### Crystals of three elements compared by Fermi velocities

We calculate the Fermi velocities of 6 crystals of three elements. We use PBE and run the calculations in CP2K. The table below shows the results. The geometries are those relaxed with rVV10, not with the method used for the values. Mean atomic mass is a property of the formula. It is not an output of the calculations.

```
crystal  structure  mean Fermi velocity (×10⁵ m/s)  mean atomic mass (u)
VBN2         P-6m2                            2.89                  22.4
MnBN2        P-6m2                            0.82                  23.4
FeBN2        P-6m2                            3.12                  23.7
RuBN2        P-6m2                            5.20                  35.0
NiGeSe2       P4mm                            4.26                  72.3
CuGeSe2       P4mm                            6.28                  73.5
```

The table shows a trend. The Fermi velocity is usually higher in crystals whose mean atomic mass is higher. An exception is MnBN2 against VBN2. Its mean atomic mass is higher (23.4 u against 22.4 u), yet its Fermi velocity is lower (0.82 ×10⁵ m/s against 2.89 ×10⁵ m/s). The mean atomic mass of MnBN2 is 23.4 u. The mean atomic mass of FeBN2 is 23.7 u, nearly the same. Yet the Fermi velocity is 0.82 ×10⁵ m/s for MnBN2 and 3.12 ×10⁵ m/s for FeBN2. At the top of the Fermi velocity scale stands CuGeSe2, with 6.28 ×10⁵ m/s. At the bottom stands MnBN2, with 0.82 ×10⁵ m/s.